Calculated elastic constant C12 and volume per atom for crystals of space group I-4m2

What follows is a table of 18 crystals of space group I-4m2 with their elastic constant C12 and volume per atom. None of the values is measured. All were calculated at the Stillinger-Weber level using LAMMPS.

```
crystal,C12 (GPa),volume per atom (Å³)
ZnCd2Te3,26.9,32.0
ZnHg2Te3,29.7,31.8
Hg3Te2S,33.7,30.6
ZnCd2Te2Se,28.0,29.9
Cd5TeSe4,26.3,28.9
Hg3Se2S,37.1,27.1
Cd2HgSe2S,29.0,26.9
Cd3Se2S,26.4,26.7
ZnHg2Se3,35.2,26.2
Zn5Te3Se2,44.5,26.2
Hg3SeS2,41.0,26.1
CdHg4S5,40.9,25.1
CdHg2S3,38.2,25.0
ZnHg6S7,47.2,24.3
ZnCd6S7,29.4,24.0
ZnHg2S3,49.9,23.2
Zn3Se2S,49.5,21.9
Zn4HgS5,55.3,20.8
```

Of all the crystals listed, ZnCd2Te3 has the largest volume per atom (32.0 Å³) and Zn4HgS5 the smallest (20.8 Å³). There is an inverse tendency here: a larger volume per atom usually comes with a lower elastic constant C12. One exception is Zn5Te3Se2 compared with ZnCd6S7. Although the volume per atom of Zn5Te3Se2 is larger, at 26.2 Å³ against 24.0 Å³, its elastic constant C12 of 44.5 GPa is higher than the 29.4 GPa of ZnCd6S7. Consider the series Zn3Se2S 21.9 Å³, Cd3Se2S 26.7 Å³, Hg3Se2S 27.1 Å³. Only one element changes, moving down its group, and each step brings a larger value of the volume per atom. If we separate out the 6 crystals that contain tellurium, their mean volume per atom is 29.9 Å³, against 24.8 Å³ for the rest. Compare ZnHg6S7 with ZnCd6S7. The volume per atom is almost equal (24.3 Å³ against 24.0 Å³), while the elastic constant C12 is 47.2 GPa for the one and 29.4 GPa for the other.